## Minimum direct gap, electron affinity and ionisation energy of films that contain nitrogen, calculated

Scope: 10 films that contain nitrogen. Quantities: minimum direct gap, electron affinity and ionisation energy. All were calculated with PBE in Quantum ESPRESSO. Structures were not relaxed in these runs. They had been relaxed earlier with PBEsol.

```
crystal	crystal structure	film	minimum direct gap (eV)	electron affinity (eV)	ionisation energy (eV)
ScAl2N3(10-10)	–	8 Å, Sc at the surface	1.8	1.971	3.6
YScAlN3(11-20)	P3m1	9.5 Å	1.3	2.176	3.2
BN(11-20)	wurtzite	7.6 Å	4.3	2.644	6.6
Si2CN4(100)	Aea2	13.8 Å	3.8	2.804	6.6
LuN(001)	rock salt	14.1 Å	0.2	3.118	3.3
Sc2GaN3(10-10)	–	8 Å, Sc at the surface	1.0	3.357	4.2
Ga3AlN4(010)	Cm	7.9 Å	2.0	3.769	5.8
InN(10-10)	wurtzite	9.2 Å	0.4	4.752	5.1
AlIn2N3(110)	–	11 Å, Al at the surface	0.5	4.901	5.2
TaNO(001)	P2_1/c	10.2 Å	1.9	5.052	6.9
```

The ionisation energy of TaNO(001) is the highest in the set (6.9 eV). The ionisation energy of YScAlN3(11-20) is the lowest (3.2 eV). Crystals with a higher ionisation energy mostly have a larger minimum direct gap as well. InN(10-10) and YScAlN3(11-20) do not fit. With 5.1 eV against 3.2 eV, InN(10-10) has the higher ionisation energy. Its minimum direct gap, 0.4 eV, is nonetheless smaller than that of YScAlN3(11-20), 1.3 eV. Grouped by whether they contain scandium: mean ionisation energy is 3.7 eV for the 3 that do and 5.6 eV for those that do not.